Below are the density of states near the Fermi level, change in volume per atom and distance to the site's neighbours of 8 point defects in crystals that contain strontium. All values come from PBE calculations run in VASP.

| crystal | crystal structure | defect | DOS within 0.4 eV of the Fermi level (states/eV per atom) | change in volume (%) | mean distance to neighbours (Å) |
|---|---|---|---|---|---|
| Sr2TiNbO6 | P4/mmm | 16.7% As | 0.08 | 18.1 | 2.3242 |
| SrAuSi3 | I4mm | Pd-doped, cell of 25 atoms | 0.31 | -0.9 | 2.4556 |
| SrAl4 | I4/mmm | Y-doped, cell of 25 atoms | 0.34 | -2.0 | 3.4554 |
| SrFeCO2 | P4/mmm | Cr-doped, cell of 30 atoms | 0.41 | 0.6 | 1.9225 |
| SrHfSb4 | Aem2 | Sc-doped, cell of 24 atoms | 0.46 | 0.5 | 3.1540 |
| SrPt2 | cubic Laves | Ba-doped, cell of 24 atoms | 0.56 | 0.8 | 3.3376 |
| SrNi2As2 | I4/mmm | 10% P, +3% biaxial strain in the (001) plane | 0.58 | -1.0 | 2.2395 |
| SrIr2 | cubic Laves | Cu-doped, cell of 24 atoms | 0.87 | -0.1 | 2.7748 |

At 3.4554 Å, the distance to the site's neighbours of Y-doped SrAl4 is the largest in the table. The smallest is that of Cr-doped SrFeCO2, at 1.9225 Å. No clear connection between the distance to the site's neighbours and the change in volume per atom appears in these data.